**Minimum direct gap and ionisation energy for a set of films that contain antimony**

This data set holds 11 films that contain antimony with their minimum direct gap and ionisation energy, all calculated with revTPSS using VASP 6.6.1. All crystal structures came from an earlier relaxation with r2SCAN.

```
crystal,crystal structure,film,minimum direct gap (eV),ionisation energy (eV)
AlInSbP(11-20),R3m,4.3 Å,1.9,5.36
AlGa2In2Sb5(11-20),R3m,4.5 Å,1.4,4.94
Al5SbAs3P(11-20),R3m,8.1 Å,1.3,5.23
Al2InSb2As(010),Cm,8.7 Å,1.1,4.93
GaIn2SbAs2(100),Imm2,8.6 Å,1.1,4.88
InSb(110),zinc blende,7.0 Å,0.9,4.63
Al4SbAsP2(11-20),R3m,10.1 Å,0.9,5.02
B3SbAs2(11-20),P3m1,7.0 Å,0.7,5.03
AlGa4Sb5(100),Imm2,8.7 Å,0.7,4.62
In3Sb2As(010),Imm2,13.5 Å,0.4,4.61
PtSbAs(001),P2_13,6.2 Å,0.4,4.85
```

Of the crystals in the table, 3 contain phosphorus. Their mean minimum direct gap was 1.4 eV, against 0.8 eV for the others. In most pairs of crystals, the one with the larger minimum direct gap also had the higher ionisation energy. An example that did not follow was GaIn2SbAs2(100) against B3SbAs2(11-20). The minimum direct gap was 1.1 eV for GaIn2SbAs2(100) and 0.7 eV for B3SbAs2(11-20), yet the ionisation energy of GaIn2SbAs2(100) (4.88 eV) was lower than that of B3SbAs2(11-20) (5.03 eV).